Below are density of states near the Fermi level and product of resistivity and mean free path for 8 crystals of space group P4/mmm. All numbers come from LDA calculations run in VASP 6.6.1. The crystal structures were relaxed beforehand with PBEsol.

| crystal | DOS within 0.2 eV of the Fermi level (states/eV per atom) | resistivity × mean free path (×10⁻¹⁶ Ω m²) |
|---|---|---|
| NiCu | 1.4 | 6.64 |
| TiNbC2 | 0.3 | 9.53 |
| TiTaGe2 | 0.6 | 12.57 |
| CuAu | 0.3 | 8.24 |
| TiTaC2 | 0.3 | 9.40 |
| CuMo | 0.7 | 5.95 |
| CuIr | 1.5 | 4.41 |
| HfTiC2 | 0.2 | 25.00 |

At 25.00 ×10⁻¹⁶ Ω m², the product of resistivity and mean free path of HfTiC2 is the largest in the set, while CuIr sits at the bottom with 4.41 ×10⁻¹⁶ Ω m². A larger product of resistivity and mean free path tends to come with a lower density of states near the Fermi level in this set. TiTaGe2 and CuAu go against this: TiTaGe2 has the larger product of resistivity and mean free path (12.57 ×10⁻¹⁶ Ω m² against 8.24 ×10⁻¹⁶ Ω m²), yet its density of states near the Fermi level is higher, 0.6 states/eV per atom against 0.3 states/eV per atom. Splitting the table, the 4 crystals that contain titanium give a mean product of resistivity and mean free path of 14.12 ×10⁻¹⁶ Ω m², and the remaining ones 6.31 ×10⁻¹⁶ Ω m².